# Crystals that contain zirconium: volume per atom, formation energy and density

Collected here are 9 crystals that contain zirconium together with their volume per atom, formation energy and density, as calculated in VASP with r2SCAN+D3(BJ). The mean atomic mass needs no calculation of the crystal, since it follows from the formula alone.

| crystal | volume per atom (Å³) | formation energy (eV/atom) | mean atomic mass (u) | density (g/cm³) |
|---|---|---|---|---|
| Zr2TeSeS2 (Cm) | 25.712 | -1.57 | 76 | 4.88 |
| Zr2TiVS8 (P-3m1) | 20.463 | -1.54 | 45 | 3.64 |
| Zr3SnS8 (P-3m1) | 22.893 | -1.49 | 54 | 3.92 |
| ZrTiSe4 (P2/m) | 23.667 | -1.42 | 76 | 5.32 |
| ZrSe2 (P6_3/mmc) | 25.599 | -1.41 | 83 | 5.39 |
| ZrHfTiTe2Se4 (Cm) | 26.228 | -1.29 | 99 | 6.25 |
| ZrHf2Te4SeS (Cm) | 29.006 | -1.23 | 119 | 6.80 |
| ZrSnSe3S (Pm) | 25.539 | -1.01 | 80 | 5.19 |
| Zr2HfSnTe8 (Cm) | 31.315 | -0.80 | 125 | 6.63 |

Of the crystals in the table, Zr2HfSnTe8 has the largest volume per atom, at 31.315 Å³, while Zr2TiVS8 has the smallest, at 20.463 Å³. On the whole, the mean atomic mass is higher where the volume per atom is larger, although the rule is not strict.

Not every pair fits, however. Compared with ZrSnSe3S, Zr2TeSeS2 has the larger volume per atom, 25.712 Å³ against 25.539 Å³, and still its mean atomic mass of 76 u is lower than the 80 u of ZrSnSe3S. If we separate the 3 crystals that contain hafnium from the rest, their mean volume per atom is 28.850 Å³, compared with 23.979 Å³ for the rest.